### Results for crystals of space group Imm2 that contain sulfur: Young's modulus, bulk modulus and volume per atom

Using PBE in VASP 6.6.1, we obtain the Young's modulus, bulk modulus and volume per atom of 12 crystals of space group Imm2 that contain sulfur. The table below lists the results.

```json
[
  {"crystal": "MgCd2Te2S", "Young's modulus (GPa)": 38.0, "bulk modulus (GPa)": 40.0, "volume per atom (Å³)": 31.604},
  {"crystal": "Nb2CS", "Young's modulus (GPa)": 373.9, "bulk modulus (GPa)": 223.0, "volume per atom (Å³)": 13.547},
  {"crystal": "Zn2CdTeS2", "Young's modulus (GPa)": 57.5, "bulk modulus (GPa)": 54.0, "volume per atom (Å³)": 24.948},
  {"crystal": "Zn4CdTe4S", "Young's modulus (GPa)": 55.4, "bulk modulus (GPa)": 45.1, "volume per atom (Å³)": 28.686},
  {"crystal": "Zn5TeSe3S", "Young's modulus (GPa)": 68.6, "bulk modulus (GPa)": 55.7, "volume per atom (Å³)": 23.997},
  {"crystal": "BeCd2Se2S", "Young's modulus (GPa)": 59.7, "bulk modulus (GPa)": 55.2, "volume per atom (Å³)": 23.729},
  {"crystal": "MgCd2Se2S", "Young's modulus (GPa)": 43.8, "bulk modulus (GPa)": 47.9, "volume per atom (Å³)": 27.427},
  {"crystal": "MgZn2TeS2", "Young's modulus (GPa)": 59.1, "bulk modulus (GPa)": 54.0, "volume per atom (Å³)": 24.188},
  {"crystal": "Mg3Se2S", "Young's modulus (GPa)": 46.7, "bulk modulus (GPa)": 48.6, "volume per atom (Å³)": 25.544},
  {"crystal": "Cd2HgS3", "Young's modulus (GPa)": 45.5, "bulk modulus (GPa)": 52.6, "volume per atom (Å³)": 26.396},
  {"crystal": "Zn5TeSeS3", "Young's modulus (GPa)": 74.7, "bulk modulus (GPa)": 61.0, "volume per atom (Å³)": 22.577},
  {"crystal": "Zn5Te2SeS2", "Young's modulus (GPa)": 68.1, "bulk modulus (GPa)": 55.2, "volume per atom (Å³)": 24.367}
]
```

The volume per atom is largest for MgCd2Te2S, at 31.604 Å³, and smallest for Nb2CS, at 13.547 Å³. On the whole, the volume per atom falls as the bulk modulus rises, with some exceptions. Compared with BeCd2Se2S, Zn5TeSe3S has a higher bulk modulus, 55.7 GPa against 55.2 GPa, but a volume per atom that is larger, 23.997 Å³ against 23.729 Å³. The 6 crystals that contain cadmium have a mean volume per atom of 27.132 Å³, the others a mean of 22.370 Å³.